The table below gives the elastic constant C12, elastic constant C33 and longitudinal speed of sound of 16 crystals of space group P6/mmm, all calculated with PET-OMAD-S in UPET 0.3.1.

```
crystal   C12 (GPa)  C33 (GPa)  longitudinal speed of sound (km/s)
SrIn2          23.5      21.51                                 2.9
NaZn2          17.1      31.51                                 3.5
CaMg10Cd       23.2      65.56                                 4.9
YGa2           53.7     101.15                                 4.8
SrGa2Ag3       43.6     122.72                                 3.7
SrZn2Cu3       52.1     148.93                                 4.2
LaCu5          76.6     157.73                                 4.1
WSe3           34.4     168.66                                 4.2
CaCu5          65.4     187.20                                 4.8
YCu5           81.5     194.14                                 4.7
SrGa2Pt3       79.7     269.26                                 4.2
ScB2           53.7     328.67                                10.6
ScNbB4         58.9     337.79                                 9.5
HfB2           47.7     364.30                                 6.7
NbMoB4        106.4     377.85                                 8.3
TiB2           61.7     443.78                                11.2
```

If you compare two crystals, the one with the higher longitudinal speed of sound usually has the higher elastic constant C33 as well. Take CaMg10Cd and WSe3, which do not fit: the longitudinal speed of sound of CaMg10Cd is higher (4.9 km/s, against 4.2 km/s for WSe3), whilst its elastic constant C33 is lower (65.56 GPa, against 168.66 GPa). There's a further case with YGa2 and SrGa2Pt3. Of the two, YGa2 has the higher longitudinal speed of sound, 4.8 km/s compared with 4.2 km/s, but its elastic constant C33 of 101.15 GPa is lower than the 269.26 GPa of SrGa2Pt3.